**A table of crystals of space group P3m1 that contain phosphorus and their volume per atom and density**

Here are 16 crystals of space group P3m1 that contain phosphorus with their volume per atom and density. None of these numbers were measured. They come from optB88-vdW calculations run in CP2K 2026.2. No calculation went into the mean atomic mass. The formula determines it.

| crystal | volume per atom (Å³) | mean atomic mass (u) | density (g/cm³) |
|---|---|---|---|
| Al3AsP2 | 21.590 | 36.3 | 2.79 |
| Al6SbP5 | 22.216 | 36.5 | 2.73 |
| Al2InBP4 | 20.012 | 37.9 | 3.15 |
| Al3Ga2InP6 | 21.807 | 43.4 | 3.31 |
| Al3GaAs2P2 | 22.244 | 45.3 | 3.38 |
| Ca3As4P2Cl4 | 24.524 | 48.0 | 3.25 |
| Ga6SbP5 | 22.560 | 57.9 | 4.26 |
| Sr3As4P2Cl4 | 26.220 | 58.9 | 3.73 |
| AlInAsP | 25.002 | 61.9 | 4.11 |
| HgSiPN | 17.812 | 68.4 | 6.38 |
| In2PN | 21.254 | 68.7 | 5.36 |
| GaInAsP | 25.466 | 72.6 | 4.73 |
| SiPbP2 | 27.197 | 74.3 | 4.54 |
| In6SbP5 | 28.337 | 80.5 | 4.72 |
| Pb3As4P2Cl4 | 28.264 | 86.5 | 5.08 |
| In2SbP | 31.692 | 95.6 | 5.01 |

The volume per atom ranges from 17.812 Å³ for HgSiPN up to 31.692 Å³ for In2SbP. Crystals with a larger volume per atom mostly have a higher mean atomic mass as well. The rule is not strict, though. The tendency does not hold for Al6SbP5 and HgSiPN. With 22.216 Å³ against 17.812 Å³, Al6SbP5 has the larger volume per atom, but with 36.5 u against 68.4 u, its mean atomic mass is lower. Similar volume per atom does not mean similar mean atomic mass. Al3AsP2 and In2PN show this, with a volume per atom of 21.590 Å³ and 21.254 Å³ but a mean atomic mass of 36.3 u and 68.7 u.